The table lists 18 crystals that contain ruthenium together with their density and density of states near the Fermi level, as calculated with optB86b-vdW in VASP 6.6.1. We did not calculate the mean atomic mass. It is simply worked out from the formula.

```
crystal,mean atomic mass (u),density (g/cm³),DOS within 0.2 eV of the Fermi level (states/eV per atom)
ZrRu3C (Pm-3m),81,9.984,0.3
CuAgIrRu (P3m1),116,13.486,0.8
Ba2AlRuO6 (Fm-3m),50,6.728,0.3
LaRu3Si2 (P6/mmm),83,8.293,0.9
Ru2P (antifluorite),78,9.165,1.3
Ru3SnC (Pm-3m),87,10.658,0.3
AlRu (CsCl type),64,7.945,0.8
TiRu (CsCl type),74,8.625,0.3
NiRuSi4 (R-3m),45,5.304,0.3
AgRu (R-3m),104,11.450,1.3
Al2Ru (antifluorite),52,5.159,0.4
Ba2TiRuO6 (Fm-3m),52,6.693,0.3
TaRu (CsCl type),141,14.892,1.5
CoRuSi4 (R-3m),45,5.436,0.3
NiRu2 (P4/nmm),87,11.388,1.3
Ta4Al3Ru (Im-3m),113,11.556,1.0
Ba2RuBO6 (Fm-3m),48,7.065,0.4
CoRuMo2 (P4/mmm),88,10.707,0.9
```

On the whole, the mean atomic mass follows the density upward, although some crystals may not fit the trend. The trend does not hold for Ba2RuBO6 compared with Al2Ru. With 7.065 g/cm³ against 5.159 g/cm³, Ba2RuBO6 has the higher density, but its mean atomic mass of 48 u is lower than that of Al2Ru, which is 52 u. Al2Ru ends up less dense than Ba2RuBO6 despite its heavier atoms, because its volume per atom is 16.634 Å³ while that of Ba2RuBO6 is 11.341 Å³. The extra room per atom is enough to account for it.